The table lists the density and maximum zone-centre phonon frequency without LO shift of 9 crystals that contain tin, calculated with PET-OMAD-S in UPET. The mean atomic mass was not a result of the calculations. It followed directly from the formula.

```
crystal	density (g/cm³)	max. phonon at Γ, no LO shift (cm⁻¹)	mean atomic mass (u)
CuAu5Sn6 (P-3m1)	11.202	211.6	146.72
InAuSn2 (P4mm)	9.800	112.1	137.30
ZnCdSnTe3 (P3m1)	5.388	167.5	113.22
SnC (R-3m)	6.628	841.6	65.36
HfSi2SnC2 (Imm2)	7.114	851.1	62.90
Ti4ZnSnN2 (P-6m2)	6.286	593.0	50.45
ZnGa2SnN4 (Pm)	6.355	677.3	47.45
ZrSi3SnC3 (P3m1)	4.786	856.4	41.28
WSnH2O6 (R-3)	7.499	1324.8	40.06
```

The highest maximum zone-centre phonon frequency without LO shift was found for WSnH2O6, at 1324.8 cm⁻¹. The lowest maximum zone-centre phonon frequency without LO shift belonged to InAuSn2, at 112.1 cm⁻¹. Maximum zone-centre phonon frequency without LO shift and mean atomic mass tended to move in opposite directions: where the maximum zone-centre phonon frequency without LO shift was higher, the mean atomic mass was mostly lower. One exception was SnC: its maximum zone-centre phonon frequency without LO shift was higher than that of Ti4ZnSnN2 (841.6 cm⁻¹ against 593.0 cm⁻¹), yet its mean atomic mass was higher (65.36 u against 50.45 u).